## Calculated density and volume per atom of crystals of four elements

Listed are 7 crystals of four elements with their density and volume per atom, as calculated by LDA in CP2K. The mean atomic mass follows directly from the formula of each crystal and is not a calculated result.

| crystal | density (g/cm³) | mean atomic mass (u) | volume per atom (Å³) |
|---|---|---|---|
| Al2GaInP4 (Pm) | 3.572 | 45 | 21.06 |
| Al4GaSb3P2 (R3m) | 4.061 | 60 | 24.73 |
| GaInAsP (P-4m2) | 5.134 | 73 | 23.48 |
| CdGeAsP (I2_12_12_1) | 5.277 | 73 | 22.89 |
| Sn5Te2Se2S (Imm2) | 6.334 | 104 | 27.23 |
| CdPbSeS (R3m) | 7.650 | 108 | 23.37 |
| GeSb2Te3Se (Cm) | 6.493 | 111 | 28.42 |

On the whole, the density is higher where the mean atomic mass is higher, although the tendency is not strict. The tendency does not hold for GeSb2Te3Se compared with CdPbSeS. With mean atomic mass values of 111 u and 108 u, their densities are 6.493 g/cm³ and 7.650 g/cm³, so the density of GeSb2Te3Se is lower. The volume per atom is 28.42 Å³ for GeSb2Te3Se and 23.37 Å³ for CdPbSeS. This difference is why GeSb2Te3Se is less dense although its atoms are heavier: density is mean atomic mass divided by volume per atom.